Computed band gap and effective electron mass for crystals that contain sulfur

This table contains the band gap and effective electron mass of 13 crystals that contain sulfur. All values were obtained from calculations with r2SCAN+D3(BJ) in VASP.

```
crystal            band gap (eV)  electron mass (mₑ)
HfPtSnS6 (Cm)                1.4                 1.1
ZrSn2Se2S4 (C2/m)            0.5                 1.0
Pt2Sn3S10 (C2/m)             1.6                 0.7
ZrTi2S6 (P-3m1)              0.4                 0.7
Mo4TeSe4S3 (Cm)              0.7                 0.7
ZrHf3Se3S5 (Cm)              0.9                 0.6
Sn5Se7S3 (P3m1)              1.0                 0.4
WMo3S12 (P4)                 1.1                 0.4
Hg4TeSO8 (P2)                1.5                 0.3
GaIn3S4 (P3m1)               1.3                 0.2
In8SeS7 (R3m)                1.2                 0.2
GaTlS2 (P3m1)                0.8                 0.1
Sb6Te3Se4S2 (P-1)            0.7                 0.1
```

The largest band gap in the table belongs to Pt2Sn3S10, at 1.6 eV, while the smallest is that of ZrTi2S6, at 0.4 eV. No clear connection between the band gap and the effective electron mass can be discerned in these data. The mean band gap is 0.6 eV for the 3 crystals that contain zirconium and 1.1 eV for those that do not.